## Calculated formation energy and volume per atom of crystals of space group I4/mmm that contain sulfur

For 8 crystals of space group I4/mmm that contain sulfur, the formation energy and volume per atom were calculated with LDA, using VASP 6.6.1. The results are given in the following table. The column for the mean atomic mass was determined by the formula of each compound, not by the calculations.

| crystal | formation energy (eV/atom) | volume per atom (Å³) | mean atomic mass (u) |
|---|---|---|---|
| Ge5SeS4 | -0.32 | 19.13 | 57.0 |
| Ge3TeS2 | -0.18 | 21.07 | 68.3 |
| Cd5SeS4 | -0.57 | 19.74 | 76.9 |
| Sn5SeS4 | -0.50 | 23.66 | 80.1 |
| Sn3TeS2 | -0.37 | 25.74 | 91.3 |
| Sn4Pb4Te3SeS4 | -0.40 | 27.38 | 118.4 |
| Pb5SeS4 | -0.59 | 25.59 | 124.3 |
| Pb5Te2S3 | -0.46 | 28.20 | 138.7 |

The volume per atom was largest for Pb5Te2S3, at 28.20 Å³, and smallest for Ge5SeS4, at 19.13 Å³. In most cases, a higher mean atomic mass was accompanied by a larger volume per atom. A comparison of Cd5SeS4 and Ge3TeS2 gave a contrary result: Cd5SeS4 had a higher mean atomic mass (76.9 u, against 68.3 u for Ge3TeS2), but its volume per atom was smaller (19.74 Å³, against 21.07 Å³).